**Calculated maximum atomic spin moment and maximum atomic orbital moment for silicon-doped crystals**

The table lists the maximum atomic spin moment and maximum atomic orbital moment of 6 silicon-doped crystals, calculated with PBEsol+SOC in VASP. The crystal structures were relaxed beforehand with r2SCAN, a different method from the one used for these values.

| crystal | crystal structure | defect | max. spin moment of an atom (μB) | max. orbital moment of an atom (μB) |
|---|---|---|---|---|
| CaO | rock salt | Si-doped, cell of 32 atoms | 0.5 | 0.023 |
| ZnS | zinc blende | Si-doped, cell of 32 atoms | 0.3 | 0.002 |
| Cu2GeO4 | I4_1/amd | Si-doped, cell of 28 atoms | 0.6 | 0.033 |
| BeS | zinc blende | Si-doped, cell of 54 atoms | 0.4 | 0.004 |
| SrO | rock salt | Si-doped, cell of 32 atoms | 0.5 | 0.011 |
| SrTiO3 | cubic perovskite | Si-doped, cell of 40 atoms | 0.4 | 0.002 |

In most cases, a crystal with a larger maximum atomic spin moment also has a larger maximum atomic orbital moment.